# Band gaps of crystals that contain gallium

The table below lists the band gaps of 8 crystals that contain gallium, calculated with r2SCAN in VASP. These values were computed on structures that had already been relaxed with PBE. The mean atomic mass in the table is not a result of the calculations. It follows directly from the formula.

| crystal | band gap (eV) | mean atomic mass (u) |
|---|---|---|
| LiGaO2 (P4/mmm) | 1.480 | 27.17 |
| Ga2InN3 (Cmc2_1) | 0.957 | 49.38 |
| Al6Ga2P7N (Cm) | 0.935 | 33.26 |
| GaAlSb2 (P3m1) | 0.366 | 85.06 |
| Ga4SbAs2P (Pmm2) | 0.341 | 72.68 |
| GaInAsN (Pm) | 0.000 | 68.37 |
| GaMo6Sb (Pm-3) | 0.000 | 95.90 |
| GaIn10Sn (C2) | 0.000 | 111.39 |

On the whole, the band gap tends to be smaller where the mean atomic mass is higher. Compare GaAlSb2 and GaInAsN: the mean atomic mass is higher for GaAlSb2 (85.06 u, against 68.37 u), but the band gap is larger (0.366 eV, against 0.000 eV).

These results don't settle whether the crystals can be made. Some of them exist only on paper.